Mean nearest-neighbour distance, formation energy and maximum zone-centre phonon frequency without LO shift of crystals of space group P-4m2

Using UPET, the mean nearest-neighbour distance, formation energy and maximum zone-centre phonon frequency without LO shift were calculated at the PET-OMat-S level for 16 crystals of space group P-4m2, and the values are summarised in the following table.

| crystal | mean nearest-neighbour distance (Å) | formation energy (eV/atom) | max. phonon at Γ, no LO shift (cm⁻¹) |
|---|---|---|---|
| Ti2Pt2SiGe | 2.5640 | -0.9135 | 329.09 |
| Ge3Sn | 2.5694 | 0.0414 | 247.92 |
| Sr3Zr3In2N2 | 2.5573 | -0.5417 | 501.37 |
| Li2FeCoP2 | 2.3423 | -0.7025 | 402.64 |
| Cd2Co3Ni3C2 | 2.0776 | 0.0538 | 630.29 |
| FeNi3Pt4 | 2.6398 | -0.1319 | 223.41 |
| Sr3Hf3In2C2 | 2.5808 | -0.0054 | 587.89 |
| MnTlCuN2 | 2.1663 | 0.2592 | 530.41 |
| Li12WMoN8 | 1.9759 | -0.8308 | 891.49 |
| Tl2Cd2I3Cl3 | 2.9422 | -0.9163 | 253.37 |
| Zn2TeSe | 2.5547 | -0.5726 | 181.13 |
| Sc2Fe3Ru3C2 | 2.1291 | -0.2280 | 690.21 |
| Ca3Hf3Al2C2 | 2.4947 | -0.1387 | 580.86 |
| Ga2SbAs | 2.5655 | -0.2099 | 230.70 |
| Hf2CoPd3Si4 | 2.4593 | -0.6930 | 537.69 |
| La3V3Tl2C2 | 2.4642 | 0.1004 | 583.12 |

The largest mean nearest-neighbour distance in the table is that of Tl2Cd2I3Cl3 (2.9422 Å), and the smallest is that of Li12WMoN8 (1.9759 Å). A higher maximum zone-centre phonon frequency without LO shift is, on the whole, accompanied by a smaller mean nearest-neighbour distance. This tendency is not without exceptions. Sr3Hf3In2C2 has a higher maximum zone-centre phonon frequency without LO shift than Li2FeCoP2 (587.89 cm⁻¹ against 402.64 cm⁻¹), yet its mean nearest-neighbour distance is larger (2.5808 Å against 2.3423 Å).